Formation energy, density of states near the Fermi level and volume per atom across crystals that contain calcium

We look at 14 crystals that contain calcium. Their formation energy, density of states near the Fermi level and volume per atom were calculated with AM05. The code was SIESTA 5.4.2.

```
crystal     structure  formation energy (eV/atom)  DOS within 0.2 eV of the Fermi level (states/eV per atom)  volume per atom (Å³)
CaFe2As2       I4/mmm                       -0.53                                                        0.5                 15.86
CaLi2          I4/mmm                        0.00                                                        0.8                 27.64
BaCaRu2O6        Imm2                       -1.86                                                        0.6                 12.12
CaMg             R-3m                        0.05                                                        1.0                 31.92
CaCd2S3          Cmmm                       -0.83                                                        0.2                 23.77
CaCu5          P6/mmm                       -0.06                                                        0.4                 14.51
CaGa2            R-3m                       -0.22                                                        0.5                 23.90
CaSnPb2        P4/mmm                       -0.39                                                        0.4                 28.55
SrCaSn2Se6       Imm2                       -0.91                                                        0.2                 28.39
CaAl2          I4/mmm                       -0.12                                                        0.5                 21.44
CaAl2Si2        P-3m1                       -0.29                                                        0.1                 20.59
CaSi2            R-3m                       -0.42                                                        0.3                 21.95
CaCd2          I4/mmm                       -0.26                                                        0.4                 24.28
CaSbBr           Fdd2                       -0.90                                                        0.4                 30.77
```

CaMg has the largest volume per atom, at 31.92 Å³. BaCaRu2O6 has the smallest, at 12.12 Å³. Is formation energy related to volume per atom in this table? Not in any clear way.